This table covers 8 crystals that contain sodium. For each of them it gives the volume per atom, density, maximum zone-centre phonon frequency without LO shift and formation energy. The values come from HSE06 calculations run in the unnamed plane-wave code.

| crystal | structure | volume per atom (Å³) | density (g/cm³) | max. phonon at Γ, no LO shift (cm⁻¹) | formation energy (eV/atom) |
|---|---|---|---|---|---|
| Na3N | ReO3 type | 25.960 | 1.327 | 388.20 | 0.3332 |
| NaCdAgSiS4 | I-4 | 23.331 | 3.555 | 525.02 | -0.7829 |
| NaAlTe2 | I-42d | 34.031 | 3.723 | 332.00 | -0.8262 |
| NaNbO3 | P4mm | 12.377 | 4.398 | 690.38 | -2.5715 |
| BaNaTi2O6 | P4/mmm | 12.037 | 4.857 | 710.70 | -2.6785 |
| BaNaZr2O6 | P4/mmm | 14.468 | 5.036 | 742.50 | -2.8394 |
| BaNaNb2O6 | P4/mmm | 12.915 | 5.685 | 738.77 | -2.7465 |
| BaNaTa2O6 | P4/mmm | 12.956 | 7.924 | 770.29 | -2.8359 |

The formation energy and the maximum zone-centre phonon frequency without LO shift tend to move in opposite directions. This holds for most entries. Na3N does not fit this pattern when set beside NaAlTe2. Its formation energy is higher, 0.3332 eV/atom against -0.8262 eV/atom. Its maximum zone-centre phonon frequency without LO shift is higher, 388.20 cm⁻¹ against 332.00 cm⁻¹. The highest maximum zone-centre phonon frequency without LO shift in the table belongs to BaNaTa2O6, with 770.29 cm⁻¹. The lowest belongs to NaAlTe2, with 332.00 cm⁻¹.